**Table of volume per atom and formation energy for crystals that contain nickel**

The following 10 crystals that contain nickel are shown with volume per atom and formation energy. The calculations used PBE and were run in VASP. The mean atomic mass is not a calculated result. It follows from the formula.

```
crystal     structure  volume per atom (Å³)  mean atomic mass (u)  formation energy (eV/atom)
Al6CoNi2        P-3m1                  15.2                    38                       −0.40
AlNi            P2_13                  12.4                    43                       −0.64
NbCr3Ni2C       Fd-3m                  11.7                    54                        0.04
Zn2GaNi3       P4/mmm                  12.2                    63                       −0.29
Tm2Cr5Ni12       R-3m                  12.6                    69                       −0.13
DyTmFe4Ni6       Pmmm                  13.9                    76                       −0.24
ZrV4Ni5Sn5        R3m                  17.3                    79                       −0.17
Dy3CrNiSe7       P6_3                  23.4                    96                       −1.47
Ba5Ni5Sb        P-6m2                  27.6                   100                       −0.16
TbNiPb4          Cmcm                  26.6                   174                       −0.09
```

At 27.6 Å³, the volume per atom of Ba5Ni5Sb is the largest here. The volume per atom of NbCr3Ni2C, 11.7 Å³, is the smallest. Most pairs of crystals follow one pattern. The one with the higher mean atomic mass also has the larger volume per atom. An exception is Zn2GaNi3. It has a higher mean atomic mass than Al6CoNi2 (63 u and 38 u), yet a smaller volume per atom (12.2 Å³ and 15.2 Å³). Densities from PBE are usually slightly too low. This is because its volumes are slightly larger than measured.